## Density of states near the Fermi level and lattice parameter a for a set of crystals of space group P3m1 that contain silicon

Given below are density of states near the Fermi level and lattice parameter a of 9 crystals of space group P3m1 that contain silicon, as calculated with PBE using SIESTA. No calculation was needed for the mean atomic mass, which follows directly from the formula.

```json
[
  {"crystal": "SiGe3Pb2", "DOS within 0.2 eV of the Fermi level (states/eV per atom)": 0.2, "mean atomic mass (u)": 110.06, "a (Å)": 4.369},
  {"crystal": "Si3Ge4Sn", "DOS within 0.2 eV of the Fermi level (states/eV per atom)": 0.1, "mean atomic mass (u)": 61.69, "a (Å)": 4.082},
  {"crystal": "Ni2PtIrSi2", "DOS within 0.2 eV of the Fermi level (states/eV per atom)": 0.4, "mean atomic mass (u)": 93.48, "a (Å)": 3.973},
  {"crystal": "CoNi2PtSi2", "DOS within 0.2 eV of the Fermi level (states/eV per atom)": 0.6, "mean atomic mass (u)": 71.26, "a (Å)": 3.961},
  {"crystal": "CoNiSi", "DOS within 0.2 eV of the Fermi level (states/eV per atom)": 0.8, "mean atomic mass (u)": 48.57, "a (Å)": 3.908},
  {"crystal": "NiPd2Mo2Si4", "DOS within 0.2 eV of the Fermi level (states/eV per atom)": 0.5, "mean atomic mass (u)": 63.97, "a (Å)": 3.901},
  {"crystal": "Si3C", "DOS within 0.2 eV of the Fermi level (states/eV per atom)": 0.2, "mean atomic mass (u)": 24.07, "a (Å)": 3.429},
  {"crystal": "WSi3C4", "DOS within 0.2 eV of the Fermi level (states/eV per atom)": 0.2, "mean atomic mass (u)": 39.52, "a (Å)": 3.118},
  {"crystal": "TiSi2C3", "DOS within 0.2 eV of the Fermi level (states/eV per atom)": 0.3, "mean atomic mass (u)": 23.34, "a (Å)": 2.855}
]
```

No clear relation between the density of states near the Fermi level and the mean atomic mass is seen in this table. Of all entries, CoNiSi has the highest density of states near the Fermi level (0.8 states/eV per atom) and Si3Ge4Sn the lowest (0.1 states/eV per atom). A mean density of states near the Fermi level of 0.6 states/eV per atom is found for the 4 crystals that contain nickel, against 0.2 states/eV per atom for the rest.

Whether each of these crystals can be made is not shown by such calculations, and some are known only on paper.